Here we have 9 point defects in crystals that contain oxygen, and the table gives their maximum gap near the Fermi level and substitution energy as we calculate them with PBEsol in Quantum ESPRESSO.

```
crystal,crystal structure,defect,max. gap near the Fermi level (eV),substitution energy (eV)
PbTiO3,P4mm,"Ga-doped, cell of 30 atoms",1.124,0.94
GeSn3O8,Immm,"In-doped, cell of 24 atoms",1.003,2.28
Mg2Zn3O5,Cm,"Al-doped, cell of 30 atoms",1.625,-2.63
GeSnO4,P-42_1m,"In-doped, cell of 24 atoms",1.100,2.09
Cu2O,P4_2/nnm,"P-doped, +0.8% biaxial strain in the (001) plane, cell of 24 atoms",0.665,2.33
LiNbZnO4,P4_122,"Ta-doped, cell of 28 atoms",2.978,-0.59
MgZnO2,Pmn2_1,"Ag-doped, +1% biaxial strain in the (001) plane, cell of 32 atoms",1.285,3.95
MgZn5O6,Cm,"Li-doped, cell of 36 atoms",1.346,0.59
ScInO3,R3c,"Ti-doped, cell of 40 atoms",2.974,-2.88
```

If we scan the maximum gap near the Fermi level column, Ta-doped LiNbZnO4 comes out on top and P-doped Cu2O ends up at the bottom. The table shows a clear tendency. Crystals whose substitution energy is higher mostly have a maximum gap near the Fermi level that is smaller. Compare Ag-doped MgZnO2 with In-doped GeSn3O8. With 3.95 eV against 2.28 eV, Ag-doped MgZnO2 has the higher substitution energy, yet its maximum gap near the Fermi level of 1.285 eV comes out larger than the 1.003 eV we find for In-doped GeSn3O8.

These are neutral defects, and the energies assume atoms are exchanged with the pure elements.